# Films that contain silicon: minimum direct gap and ionisation energy

For 11 films that contain silicon we compute the minimum direct gap and ionisation energy with HSE06@PBE, using GPAW 26.7.0, and collect the results in the table below. A relaxation with r2SCAN precedes these calculations and fixes the crystal structures.

```
crystal        crystal structure              film  minimum direct gap (eV)  ionisation energy (eV)
Rb2SiF6(110)               Fm-3m            11.9 Å                    8.714                   9.857
Cs2SiF6(110)               Fm-3m             6.3 Å                    8.409                   9.472
Li2SiO3(110)              Cmc2_1             4.6 Å                    5.965                   7.818
SiO2(0001)                P3_221             9.1 Å                    5.790                   9.741
SiGeO4(001)               P2_1/c             7.0 Å                    4.882                   8.446
SnSiO4(110)               C222_1             5.1 Å                    4.736                   9.560
MgSiN2(11-20)               R-3m             8.5 Å                    3.652                   5.542
BeSiAs2(110)               I-42d             3.8 Å                    2.163                   6.004
Mg2Si(111)          antifluorite            14.6 Å                    1.760                   3.522
Si5Sn(010)                  Imm2   5.9 Å, H-capped                    1.745                   4.646
Si3Ge(010)                Pmc2_1  13.4 Å, H-capped                    1.324                   4.735
```

Among these crystals, Rb2SiF6(110) has the largest minimum direct gap, 8.714 eV, and Si3Ge(010) the smallest, 1.324 eV. A higher ionisation energy tends to go with a larger minimum direct gap in this table. Compare SnSiO4(110) with Li2SiO3(110). The ionisation energy of SnSiO4(110) is higher (9.560 eV against 7.818 eV), while its minimum direct gap is smaller (4.736 eV against 5.965 eV). A comparison of SiO2(0001) with Cs2SiF6(110) gives one more exception. The ionisation energy is higher for SiO2(0001) (9.741 eV) than for Cs2SiF6(110) (9.472 eV), but the minimum direct gap is smaller for SiO2(0001) (5.790 eV) than for Cs2SiF6(110) (8.409 eV). The ionisation energy hardly separates Cs2SiF6(110) from SnSiO4(110) (9.472 eV against 9.560 eV), but the minimum direct gap does: 8.409 eV for Cs2SiF6(110), 4.736 eV for SnSiO4(110).